# Ionisation energy, electron affinity, band gap and mean nearest-neighbour distance of films with (110) faces: Calculated Values

Calculated with PBEsol in Quantum ESPRESSO, the ionisation energy, electron affinity, band gap and mean nearest-neighbour distance of 9 films with (110) faces are collected in the table below.

| crystal | crystal structure | film | ionisation energy (eV) | electron affinity (eV) | band gap (eV) | mean nearest-neighbour distance (Å) |
|---|---|---|---|---|---|---|
| Zn2GeO4(110) | I-42d | 7.6 Å | 7.484 | 5.3 | 2.2 | 1.8075 |
| TiO2(110) | C2/m | 10.7 Å | 7.335 | 4.6 | 2.8 | 1.8242 |
| TaRhO4(110) | I4_1md | 9.5 Å | 6.493 | 6.1 | 0.4 | 1.9199 |
| BP(110) | zinc blende | 12.8 Å | 5.510 | 5.2 | 0.3 | 1.9321 |
| Al2AsP(110) | Pmn2_1 | 13.6 Å | 5.502 | 4.0 | 1.5 | 2.3632 |
| BeTe(110) | zinc blende | 6.0 Å | 5.434 | 4.4 | 1.0 | 2.3820 |
| InAs(110) | zinc blende | 10.7 Å | 4.857 | 4.2 | 0.6 | 2.6231 |
| NaCl(110) | rock salt | 4.0 Å | 6.500 | 2.0 | 4.5 | 2.6359 |
| NaAgCl2(110) | P4/mmm | 5.5 Å | 5.374 | 3.7 | 1.7 | 2.6897 |

Where the electron affinity is larger, the mean nearest-neighbour distance is usually smaller. Compare TaRhO4(110) with Zn2GeO4(110): the electron affinity is 6.1 eV against 5.3 eV, while the mean nearest-neighbour distance is 1.9199 Å against 1.8075 Å, so TaRhO4(110) has the larger mean nearest-neighbour distance despite the larger electron affinity.

For the rest of the table the mean electron affinity is 3.9 eV, compared with 5.3 eV for the 3 crystals that contain oxygen. At 6.1 eV, the electron affinity of TaRhO4(110) is the largest in the set, and at 2.0 eV, that of NaCl(110) is the smallest.